We use UPET with PET-OMAD-S to calculate the elastic constant C44, elastic constant C11, longitudinal speed of sound and maximum zone-centre phonon frequency without LO shift of 9 crystals of three elements. The table shows the results.

| crystal | structure | C44 (GPa) | C11 (GPa) | longitudinal speed of sound (km/s) | max. phonon at Γ, no LO shift (cm⁻¹) |
|---|---|---|---|---|---|
| ZrZnH6 | R-3m | 30 | 177.94 | 5.24 | 1238 |
| HgSiN2 | R3m | 45 | 225.05 | 5.19 | 1046 |
| Hf3Ge3N8 | R-3m | 101 | 394.85 | 6.55 | 786 |
| TiTaC2 | P4/mmm | 131 | 489.23 | 7.04 | 654 |
| Ca4CCl4 | I4/mmm | 36 | 100.58 | 5.66 | 421 |
| GaMo6Bi | Pm-3 | 90 | 421.40 | 5.76 | 248 |
| TaRh2Ir | P4/mmm | 207 | 449.71 | 5.51 | 218 |
| NaAgTe | P4/nmm | 11 | 56.99 | 2.81 | 145 |
| CdAgSb | half-Heusler | 12 | 71.73 | 3.09 | 129 |

Most crystals follow one pattern here: the higher the elastic constant C11, the higher the longitudinal speed of sound. HgSiN2 does not follow this trend. Its elastic constant C11 is higher than that of Ca4CCl4 (225.05 GPa against 100.58 GPa), but its longitudinal speed of sound is lower (5.19 km/s against 5.66 km/s). Likewise, TaRh2Ir does not follow the tendency when we compare it with Hf3Ge3N8. Its elastic constant C11 is higher, 449.71 GPa against 394.85 GPa, but its longitudinal speed of sound is lower, 5.51 km/s against 6.55 km/s.